The minimum direct gaps given here for 10 crystals of space group F-43m were calculated, with LDA as the method and GPAW 26.7.0 as the code. Before these calculations, the structures had been relaxed with r2SCAN. The mean atomic mass is not a result of the calculations. It follows directly from the formula. Calculations of this kind do not show whether all of these crystals can be made, and some of them exist only on paper.

```
crystal,mean atomic mass (u),minimum direct gap (eV)
KBaTiNbO6,41.32,1.56
KBaZrNbO6,45.66,2.23
KBaHfNbO6,54.38,2.33
BaNaHfNbO6,52.77,2.37
NaCaHfNbO6,43.05,2.44
CsRbAgBiCl6,74.79,2.59
Sc4ZnCdO8,34.69,2.91
ZnAl4CdO8,29.55,3.22
ZnSO4,26.91,4.46
BeSO4,17.51,5.99
```

As a rule, the mean atomic mass tends to be lower where the minimum direct gap is larger. An example that does not fit is CsRbAgBiCl6, whose minimum direct gap (2.59 eV) is larger than that of KBaTiNbO6 (1.56 eV), although its mean atomic mass (74.79 u) is higher than that of KBaTiNbO6 (41.32 u).